Values of maximum shift of a host atom and maximum gap near the Fermi level in aluminium vacancies

The following table gives calculated maximum shift of a host atom and maximum gap near the Fermi level for 15 aluminium vacancies. The calculations used PBEsol as implemented in VASP.

| crystal | crystal structure | defect | max. shift of a host atom (Å) | max. gap near the Fermi level (eV) |
|---|---|---|---|---|
| AlGa2Sb3 | I-4m2 | Al vacancy, −1% biaxial strain in the (001) plane, cell of 29 atoms | 0.39 | 0.248 |
| InAlSb2 | Cm | Al vacancy (site 1 of 3), cell of 35 atoms | 0.62 | 0.345 |
| AlGaSbAs | R3m | Al vacancy, cell of 27 atoms | 0.47 | 0.371 |
| Al5SbAs3P | Cm | Al vacancy (next to 1 As, 2 P and 1 Sb), cell of 29 atoms | 0.84 | 0.516 |
| Al2SbAs | C222 | Al vacancy (site 1 of 2), cell of 23 atoms | 0.55 | 0.729 |
| Al3AsP2 | P3m1 | Al vacancy (next to 3 As and 1 P), cell of 23 atoms | 0.21 | 0.826 |
| AlSb | wurtzite | Al vacancy, −0.75% biaxial strain in the (0001) plane, cell of 35 atoms | 0.40 | 0.840 |
| GaAl3As4 | R3m | Al vacancy (site 3 of 3), −2% biaxial strain in the (0001) plane, cell of 31 atoms | 0.28 | 0.853 |
| AlGaCu2O4 | P-3m1 | Al vacancy, cell of 31 atoms | 0.16 | 0.996 |
| Al2GaAs2P | P3m1 | Al vacancy (next to 1 As and 3 P), cell of 23 atoms | 0.37 | 1.176 |
| ZnAl4CdO8 | F-43m | Al vacancy, cell of 27 atoms | 0.29 | 2.769 |
| AlBN2 | P3m1 | Al vacancy, −1% biaxial strain in the (0001) plane, cell of 35 atoms | 0.17 | 3.192 |
| ScAl2BiO6 | R3 | Al vacancy (site 2 of 2), cell of 39 atoms | 0.31 | 3.217 |
| Al4GeO8 | C2/m | Al vacancy (4-fold site), cell of 25 atoms | 0.25 | 3.622 |
| Al2O3 | R3m | Al vacancy (5-fold site), cell of 34 atoms | 0.22 | 3.737 |

As the maximum shift of a host atom increases, the maximum gap near the Fermi level tends to decrease. Take the Al vacancy in ScAl2BiO6 and the Al vacancy in Al3AsP2. The maximum shift of a host atom of the Al vacancy in ScAl2BiO6 is larger, 0.31 Å against 0.21 Å, but its maximum gap near the Fermi level, 3.217 eV, is larger than that of the Al vacancy in Al3AsP2, 0.826 eV.

The tendency is also broken by the Al vacancy in Al4GeO8 and the Al vacancy in AlGaCu2O4, since the larger maximum shift of a host atom belongs to the Al vacancy in Al4GeO8 (0.25 Å, against 0.16 Å for the Al vacancy in AlGaCu2O4) while the Al vacancy in Al4GeO8 has the larger maximum gap near the Fermi level (3.622 eV, against 0.996 eV). Of the entries, 6 contain antimony. Their maximum shift of a host atom averages 0.55 Å, against 0.25 Å for the others. The maximum shift of a host atom is largest for the Al vacancy in Al5SbAs3P, with 0.84 Å, and smallest for the Al vacancy in AlGaCu2O4, with 0.16 Å.